# Crystals of three elements compared by bulk modulus and volume per atom

The 15 crystals of three elements in the table below are compared by their bulk modulus and volume per atom. Every entry is a calculated value, obtained with PET-OMat-S as implemented in UPET.

<table>
<tr><th>crystal</th><th>structure</th><th>bulk modulus (GPa)</th><th>volume per atom (Å³)</th></tr>
<tr><td>NbCrN2</td><td>Imma</td><td>261.8</td><td>9.996</td></tr>
<tr><td>Co5NiP3</td><td>Amm2</td><td>208.3</td><td>10.740</td></tr>
<tr><td>Nb4CN3</td><td>P3m1</td><td>282.5</td><td>11.344</td></tr>
<tr><td>MnFeP</td><td>P4/nmm</td><td>156.7</td><td>11.464</td></tr>
<tr><td>Zn2Al3Ni5</td><td>P4/mmm</td><td>153.4</td><td>12.018</td></tr>
<tr><td>Ti2CoSi</td><td>F-43m</td><td>154.4</td><td>13.624</td></tr>
<tr><td>NiWF6</td><td>R-3</td><td>23.7</td><td>14.271</td></tr>
<tr><td>MgNi2Sb</td><td>Heusler</td><td>111.6</td><td>14.696</td></tr>
<tr><td>ZnBeS2</td><td>P-4m2</td><td>79.8</td><td>17.195</td></tr>
<tr><td>In3CoCu</td><td>P3m1</td><td>82.7</td><td>18.682</td></tr>
<tr><td>Ni2SbBr</td><td>P-4m2</td><td>53.6</td><td>20.760</td></tr>
<tr><td>ZnSnSe2</td><td>R-3m</td><td>55.7</td><td>23.467</td></tr>
<tr><td>Mg2SeS</td><td>P3m1</td><td>49.2</td><td>24.960</td></tr>
<tr><td>GaIn3P4</td><td>Amm2</td><td>62.5</td><td>25.016</td></tr>
<tr><td>Mg6Te5Se</td><td>P31m</td><td>36.7</td><td>33.137</td></tr>
</table>

Where the bulk modulus is higher, the volume per atom is generally smaller. The trend fails for GaIn3P4 against NiWF6: GaIn3P4 leads in bulk modulus (62.5 GPa against 23.7 GPa), but its volume per atom is larger (25.016 Å³ against 14.271 Å³). Of all the entries, Nb4CN3 shows the highest bulk modulus and NiWF6 the lowest: 282.5 GPa against 23.7 GPa.